**Calculated density, formation energy and lattice parameter a of crystals of space group R-3m that contain nitrogen**

Below are the density, formation energy and lattice parameter a of 10 crystals of space group R-3m that contain nitrogen. They come from PBEsol calculations in SIESTA.

| crystal | density (g/cm³) | formation energy (eV/atom) | a (Å) |
|---|---|---|---|
| Zr2Mo2C3N | 7.78 | -0.61 | 3.18 |
| Zr5CN4 | 7.21 | -1.97 | 3.25 |
| Zr2CN | 7.00 | -1.61 | 3.27 |
| W2N | 17.56 | -0.35 | 2.88 |
| Zr2Ti2C3N | 6.07 | -1.21 | 3.17 |
| GaInN2 | 7.87 | -0.15 | 3.16 |
| Ta2N | 15.78 | -1.00 | 2.99 |
| CdSiN2 | 4.63 | 0.26 | 3.53 |
| ZrVN2 | 6.95 | -1.76 | 3.09 |
| Sc4In3N7 | 6.22 | -1.32 | 3.23 |

In this table, formation energy and density show no clear relation.